For 12 point defects in crystals that contain aluminium, the change in volume per atom and distance to the site's neighbours given here were calculated with CHGNet 0.3.0, using the chgnet package.

\begin{tabular}{lrrrr}
\hline
crystal & crystal structure & defect & change in volume (\%) & mean distance to neighbours (Å) \\
\hline
ZrAlB4 & Pmmm & Ti-doped, +1\% biaxial strain in the (001) plane, cell of 24 atoms & -1.488 & 2.435 \\
YScAl2O6 & R3 & Ge-doped, cell of 40 atoms & -0.824 & 1.953 \\
Al2GaIn2P5 & Cm & Mg-doped, cell of 30 atoms & -0.155 & 2.524 \\
Al2Ga2As3P & Pm & 16.7\% Si & 0.142 & 2.443 \\
AlGaS3 & C2/m & 16.7\% Ge & 0.340 & 2.342 \\
AlP & zinc blende & Sb-doped, cell of 54 atoms & 0.823 & 2.649 \\
Al3InAs4 & R3m & 6.25\% Sn & 1.050 & 2.773 \\
GaAl3N4 & P-43m & 6.25\% C & 1.299 & 1.950 \\
Sc4AlInN6 & C2/m & Cd-doped, cell of 24 atoms & 1.453 & 2.340 \\
Al3Ga3As5P & P3m1 & 20\% Sn & 2.832 & 2.651 \\
AlGa2P3 & I-4m2 & 25\% Mg & 3.000 & 2.530 \\
Al5GaN6 & Cm & 10\% Sn & 3.888 & 2.082 \\
\hline
\end{tabular}

Among these crystals, Al5GaN6 with 10% Sn has the largest change in volume per atom, at 3.888 %, and Ti-doped ZrAlB4 the smallest, at −1.488 %. The change in volume per atom does not follow the distance to the site's neighbours in any clear way here. The 3 crystals that contain nitrogen have a mean change in volume per atom of 2.213 %, and the others one of 0.636 %.